# Calculated density of states near the Fermi level and work function of single layers

Calculations with PBE in VASP provided the density of states near the Fermi level and work function of the 7 single layers listed here. The structures used here had been relaxed with LDA in a previous step.

\begin{tabular}{lrr}
\hline
crystal & DOS within 0.2 eV of the Fermi level (states/eV per atom) & work function (eV) \\
\hline
Ti2Se3S & 0.25 & 5.3 \\
NiPS4 & 0.55 & 5.1 \\
In2GeTe3S & 0.28 & 4.9 \\
TiTa3Se8 & 0.42 & 4.9 \\
Ta3NbSe8 & 0.41 & 4.8 \\
Ta3VSe8 & 0.39 & 4.8 \\
Ta3CrSe8 & 0.29 & 4.7 \\
\hline
\end{tabular}

The highest density of states near the Fermi level belongs to NiPS4 (0.55 states/eV per atom). The lowest belongs to Ti2Se3S (0.25 states/eV per atom). No clear link between the work function and the density of states near the Fermi level is apparent in these data.